The following table holds calculated values. It gives the ionisation energy, band gap and mean nearest-neighbour distance for 12 films with (11-20) faces. The calculations used PW91 in SIESTA 5.4.2.

| crystal | crystal structure | film | ionisation energy (eV) | band gap (eV) | mean nearest-neighbour distance (Å) |
|---|---|---|---|---|---|
| MgTe(11-20) | – | 9 Å, Te at the surface | 5.861 | 2.75 | 2.7782 |
| SiGe2Pb3(11-20) | P3m1 | 4.5 Å | 4.330 | 0.38 | 2.7564 |
| MgSe(11-20) | wurtzite | 10.5 Å | 6.310 | 2.84 | 2.5692 |
| Mg2TeS(11-20) | – | 9 Å, S at the surface | 5.976 | 2.75 | 2.5290 |
| CuCl(11-20) | wurtzite | 3.8 Å | 4.928 | 2.02 | 2.2569 |
| Rb2SnF6(11-20) | P-3m1 | 9.3 Å | 7.970 | 4.36 | 2.2063 |
| Al2PN(11-20) | R3m | 8.6 Å | 4.930 | 0.79 | 2.0055 |
| Ga5In3Bi2N10(11-20) | – | 8 Å, Bi at the surface | 4.666 | 1.49 | 1.9991 |
| GaInN2(11-20) | – | 8 Å, In at the surface | 5.402 | 0.78 | 1.9857 |
| MgZnO2(11-20) | P3m1 | 8.2 Å | 5.738 | 2.17 | 1.9538 |
| Al2Ga5In3N10(11-20) | – | 8 Å, Al at the surface | 5.611 | 1.05 | 1.9341 |
| SiPbC2(11-20) | P3m1 | 5.1 Å | 4.485 | 0.32 | 1.8744 |

The table shows a tendency. The ionisation energy mostly grows with the band gap. Ga5In3Bi2N10(11-20) and GaInN2(11-20) form an exception. Ga5In3Bi2N10(11-20) has the larger band gap of the two, with 1.49 eV against 0.78 eV. Its ionisation energy, however, is lower, with 4.666 eV against 5.402 eV. The tendency also fails for CuCl(11-20) and Al2Ga5In3N10(11-20). Here CuCl(11-20) has a larger band gap (2.02 eV versus 1.05 eV). Its ionisation energy, however, is lower (4.928 eV versus 5.611 eV). No crystal in the table has a band gap above that of Rb2SnF6(11-20), which is 4.36 eV. None has a band gap below that of SiPbC2(11-20), which is 0.32 eV.